Bulk modulus and Poisson's ratio of crystals of space group Pm

Listed below are 8 crystals of space group Pm with their bulk modulus and Poisson's ratio, all calculated with Stillinger-Weber using LAMMPS.

```
crystal	bulk modulus (GPa)	Poisson's ratio
Zn6Cd2TeSeS6	83.2	0.3059
ZnHg3Te2Se2	48.9	0.3437
ZnCd2HgSe2S2	64.4	0.2900
ZnCd3Se4	57.1	0.2682
Zn4TeSe2S	78.8	0.3121
Cd10Te3Se5S2	50.8	0.2679
Zn8Te3Se2S3	84.0	0.3215
Zn3HgTe2Se2	65.2	0.3247
```

Sorting by the Poisson's ratio gives no clear order in the bulk modulus. Of all entries, ZnHg3Te2Se2 has the highest Poisson's ratio (0.3437) and Cd10Te3Se5S2 the lowest Poisson's ratio (0.2679).